## Table of density, mean nearest-neighbour distance and formation energy for crystals that contain lanthanum

This memo reports density, mean nearest-neighbour distance and formation energy for 10 crystals that contain lanthanum. All values come from PBEsol calculations in VASP.

| crystal | structure | density (g/cm³) | mean nearest-neighbour distance (Å) | formation energy (eV/atom) |
|---|---|---|---|---|
| LiLaPbP2 | Pmmm | 6.5 | 2.673 | -0.75 |
| La4Ni3O10 | I4/mmm | 7.5 | 2.065 | -2.49 |
| NaLaPd10 | P6/mmm | 9.6 | 2.716 | -0.25 |
| La2S2O | Pnma | 5.3 | 2.552 | -2.73 |
| La2AuSi3Ge3 | Amm2 | 6.8 | 2.579 | -0.45 |
| LaZrHf2 | Pmm2 | 10.1 | 3.095 | 0.19 |
| La4As3 | I-43d | 6.9 | 3.005 | -1.35 |
| La2Ti3MnO10 | I-4m2 | 5.4 | 1.975 | -3.12 |
| La2In8Ir | P4/mmm | 8.6 | 3.049 | -0.47 |
| La2Al2InSb | Imm2 | 6.0 | 2.849 | -0.58 |

At 0.19 eV/atom, the formation energy of LaZrHf2 is the highest in the set. La2Ti3MnO10 has the lowest, -3.12 eV/atom. A higher formation energy usually goes with a higher density in this set. Compare La2Al2InSb and La4Ni3O10. The formation energy of La2Al2InSb is higher, -0.58 eV/atom against -2.49 eV/atom, yet its density of 6.0 g/cm³ is lower than the 7.5 g/cm³ of La4Ni3O10.